### Table of formation energy, minimum direct gap, density and effective hole mass for crystals that contain yttrium

I calculated the formation energy, minimum direct gap, density and effective hole mass of 10 crystals that contain yttrium with PBEsol, using VASP 6.6.1, and put the results in the table below.

```
crystal     structure  formation energy (eV/atom)  minimum direct gap (eV)  density (g/cm³)  hole mass (mₑ)
Y2Hf2O7          C2/m                      -3.595                    4.482              6.1            1.63
YSc3Al2O9        P3m1                      -3.191                    3.148              4.4            2.14
YSc2InO6          R32                      -3.034                    2.165              5.3            0.70
YV2GaO8           I-4                      -2.524                    1.843              5.0            1.73
Y3InN4         I4/mmm                      -1.362                    0.809              6.5            0.32
Y2Al3N5          R-3m                      -1.353                    1.474              5.1            0.43
YSc2In2N5          Cm                      -1.118                    1.323              6.4            0.52
Y2Al2In3N7        R3m                      -0.721                    1.598              6.7            0.90
YGa3N4           Amm2                      -0.700                    1.431              5.7            1.32
YIn2N3           Immm                      -0.540                    0.626              7.6            0.45
```

The minimum direct gap and the effective hole mass follow each other fairly well: a larger minimum direct gap mostly means a larger effective hole mass, with some exceptions. One case that doesn't fit is YSc2InO6 compared with YGa3N4. The minimum direct gap of YSc2InO6 is 2.165 eV and that of YGa3N4 is 1.431 eV, but the effective hole mass of YSc2InO6 (0.70 mₑ) is smaller than the 1.32 mₑ of YGa3N4. YSc3Al2O9 has the largest effective hole mass in the table at 2.14 mₑ, and Y3InN4 has the smallest effective hole mass at 0.32 mₑ.